## Band gap, lattice parameter c and volume per atom of crystals with the rutile structure

This table covers 7 crystals with the rutile structure. For each, it gives the band gap, lattice parameter c and volume per atom, calculated with LDA+U in SIESTA 5.4.2.

| crystal | band gap (eV) | c (Å) | volume per atom (Å³) |
|---|---|---|---|
| MgF2 | 6.8 | 3.0538 | 10.645 |
| ZnF2 | 3.9 | 3.1206 | 11.115 |
| NiF2 | 3.6 | 3.0342 | 10.547 |
| MnF2 | 3.3 | 3.2718 | 12.531 |
| FeF2 | 2.1 | 3.2488 | 11.582 |
| TiO2 | 2.1 | 2.9722 | 10.349 |
| SnO2 | 0.6 | 3.2409 | 12.188 |

A trend links the two properties. When the volume per atom is larger, the lattice parameter c is usually larger as well. Compare SnO2 with FeF2. The volume per atom of SnO2 is larger, at 12.188 Å³ against 11.582 Å³. But its lattice parameter c is smaller, at 3.2409 Å against 3.2488 Å.